# Results for films with (110) faces that contain platinum: mean nearest-neighbour distance, surface energy and work function

The table below lists mean nearest-neighbour distance, surface energy and work function for 8 films with (110) faces that contain platinum, all calculated with PBE in VASP.

```json
[
  {"crystal": "NiPt(110)", "crystal structure": "P4/mmm", "film": "5.8 Å", "mean nearest-neighbour distance (Å)": 2.599, "surface energy (J/m²)": 2.0, "work function (eV)": 5.27},
  {"crystal": "Al4CuPt(110)", "crystal structure": "Cmme", "film": "8.9 Å", "mean nearest-neighbour distance (Å)": 2.522, "surface energy (J/m²)": 1.1, "work function (eV)": 4.48},
  {"crystal": "Fe2NiPt(110)", "crystal structure": "Pmmm", "film": "8.6 Å", "mean nearest-neighbour distance (Å)": 2.509, "surface energy (J/m²)": 1.9, "work function (eV)": 4.95},
  {"crystal": "CoPt(110)", "crystal structure": "P4/mmm", "film": "9.5 Å", "mean nearest-neighbour distance (Å)": 2.607, "surface energy (J/m²)": 2.2, "work function (eV)": 5.05},
  {"crystal": "PdPtSi2(110)", "crystal structure": "Pmc2_1", "film": "9.2 Å", "mean nearest-neighbour distance (Å)": 2.424, "surface energy (J/m²)": 1.1, "work function (eV)": 4.82},
  {"crystal": "LaPtGe(110)", "crystal structure": "I4_1md", "film": "7.6 Å", "mean nearest-neighbour distance (Å)": 2.677, "surface energy (J/m²)": 1.0, "work function (eV)": 3.54},
  {"crystal": "NiPtSi(110)", "crystal structure": "I-4m2", "film": "3.9 Å", "mean nearest-neighbour distance (Å)": 2.369, "surface energy (J/m²)": 1.5, "work function (eV)": 5.11},
  {"crystal": "Pt(110)", "crystal structure": "fcc", "film": "5.6 Å", "mean nearest-neighbour distance (Å)": 2.691, "surface energy (J/m²)": 1.9, "work function (eV)": 5.46}
]
```

Of all the crystals listed, Pt(110) has the largest work function (5.46 eV) and LaPtGe(110) the smallest (3.54 eV). In most cases a larger work function goes along with a higher surface energy. Compare Pt(110) with CoPt(110): Pt(110) has the larger work function, 5.46 eV against 5.05 eV, and still its surface energy is lower, 1.9 J/m² against 2.2 J/m². Close work function values do not guarantee close surface energy values. CoPt(110) and NiPtSi(110) sit at 5.05 eV and 5.11 eV for work function, but at 2.2 J/m² and 1.5 J/m² for surface energy.